### Calculated band gap and surface energy of films with (110) faces

The 14 films with (110) faces in the table are listed with their band gap and surface energy. These were obtained from calculations with r2SCAN in GPAW.

| crystal | crystal structure | film | band gap (eV) | surface energy (J/m²) |
|---|---|---|---|---|
| AlCu8(110) | I4/mmm | 10.8 Å | 0.0 | 1.730 |
| WSnTe4(110) | Imma | 11.1 Å | 0.0 | 0.129 |
| Li2CdGe(110) | Heusler | 6.7 Å | 0.0 | 0.679 |
| RuMoSi(110) | half-Heusler | 4.1 Å | 0.0 | 2.437 |
| LiI(110) | rock salt | 10.6 Å | 4.2 | 0.226 |
| SrSe(110) | rock salt | 8.8 Å | 2.4 | 0.796 |
| CdO(110) | zinc blende | 7.2 Å | 0.8 | 0.895 |
| Ag5Au4(110) | I4/mmm | 6.1 Å | 0.0 | 0.974 |
| Li3ICl2(110) | I4/mmm | 5.5 Å | 5.8 | 0.055 |
| AlN(110) | zinc blende | 13.9 Å | 3.3 | 2.522 |
| GaSnTe2(110) | P4/mmm | 12.2 Å | 0.0 | 0.165 |
| ZnSe(110) | zinc blende | 10.0 Å | 2.3 | 0.427 |
| InN(110) | zinc blende | 16.1 Å | 0.4 | 1.527 |
| Al2Ru(110) | I4/mmm | 13.4 Å | 0.0 | 1.888 |

The surface energy ranges from 0.055 J/m² for Li3ICl2(110) to 2.522 J/m² for AlN(110). Sorting by the surface energy does not give any clear pattern in the band gap.